The table below lists the Fermi velocity, lattice parameter c and formation energy of 8 crystals of the NiAs type that contain arsenic, all calculated with PBEsol in VASP.

```
crystal	mean Fermi velocity (×10⁵ m/s)	c (Å)	formation energy (eV/atom)
IrAs	6.9	5.428	-0.11
RhAs	5.9	5.430	-0.41
CrAs	3.7	5.520	-0.15
ScAs	5.0	6.548	-1.32
ZrAs	4.2	6.633	-1.14
MoAs	5.3	6.712	-0.25
BiAs	7.3	7.383	0.08
AsTe	8.9	7.501	0.17
```

Next, compare formation energy and Fermi velocity. In this table, a higher formation energy usually goes along with a higher Fermi velocity. Not every pair follows it. Compare CrAs and RhAs: the formation energy of CrAs is −0.15 eV/atom, that of RhAs is −0.41 eV/atom, but for the Fermi velocity we find 3.7 ×10⁵ m/s for CrAs and 5.9 ×10⁵ m/s for RhAs, so the Fermi velocity of CrAs is lower. Looking down the column, AsTe has the highest formation energy in the table (0.17 eV/atom), while ScAs has the lowest (−1.32 eV/atom).